Computed density and volume per atom for crystals of space group R-3m that contain arsenic

Using PBE in VASP 6.6.1, density and volume per atom were calculated for 7 crystals of space group R-3m that contain arsenic, and the table gives the results. Mean atomic masses are taken from the formula and are not results of the calculations.

```
crystal    density (g/cm³)  mean atomic mass (u)  volume per atom (Å³)
Tl2As3                 7.9                   127                  26.7
Sn5As                  5.9                   111                  31.1
Y2As                   4.8                    84                  29.1
Sc2As3Se3              5.2                    69                  21.8
Y2AsN                  5.8                    67                  19.2
Al3As2                 4.0                    46                  19.3
BeAs                   4.9                    42                  14.2
```

Looking at the volume per atom alone, the range runs from 14.2 Å³ for BeAs to 31.1 Å³ for Sn5As. The volume per atom and the mean atomic mass tend to rise together: a crystal whose volume per atom is larger usually has a higher mean atomic mass. Compare Sn5As with Tl2As3: Sn5As has the larger volume per atom, 31.1 Å³ against 26.7 Å³, and still its mean atomic mass (111 u) is lower than that of Tl2As3 (127 u).

PBE usually gives volumes slightly larger than measured, and so densities slightly too low.